Data for arsenic-doped crystals: calculated distance to the site's neighbours, maximum gap near the Fermi level and substitution energy

The table below lists the distance to the site's neighbours, maximum gap near the Fermi level and substitution energy of 11 arsenic-doped crystals. All values were calculated with rVV10 in the unnamed code.

```
crystal	crystal structure	defect	mean distance to neighbours (Å)	max. gap near the Fermi level (eV)	substitution energy (eV)
Sb2TeSe2	R3m	As-doped, cell of 35 atoms	2.9847	0.3	1.16
Bi2Te3	R-3m	As-doped, cell of 35 atoms	2.8916	0.2	0.97
GeSb2Te2Se2	–	As-doped, sheet, cell of 28 atoms	2.7830	0.7	0.55
Pt2Sn3S10	C2/m	As-doped, cell of 45 atoms	2.7152	0.6	1.86
Zr2Hf3SeS9	Cm	As-doped, cell of 30 atoms	2.6959	0.3	2.71
Sc2GeSb2Te7	P3m1	As-doped, cell of 36 atoms	2.6805	0.3	1.39
WMo3Te6Se2	Imm2	As-doped, cell of 24 atoms	2.5781	0.4	1.14
SnS2	CdI2 type	As-doped, cell of 27 atoms	2.5720	0.7	1.59
WMoS4	P-6m2	As-doped, cell of 24 atoms	2.5697	0.4	2.14
WMoTe4	P-3m1	As-doped, cell of 36 atoms	2.5659	0.3	0.59
HgCN2	P2_1/c	As-doped, cell of 32 atoms	1.9050	1.5	0.29
```

Of the crystals listed, As-doped Zr2Hf3SeS9 has the highest substitution energy, at 2.71 eV, and As-doped HgCN2 has the lowest substitution energy, at 0.29 eV. No clear connection between the maximum gap near the Fermi level and the substitution energy can be seen in these data. Defect energies in this table are for neutral defects, with atoms exchanged with the pure elements.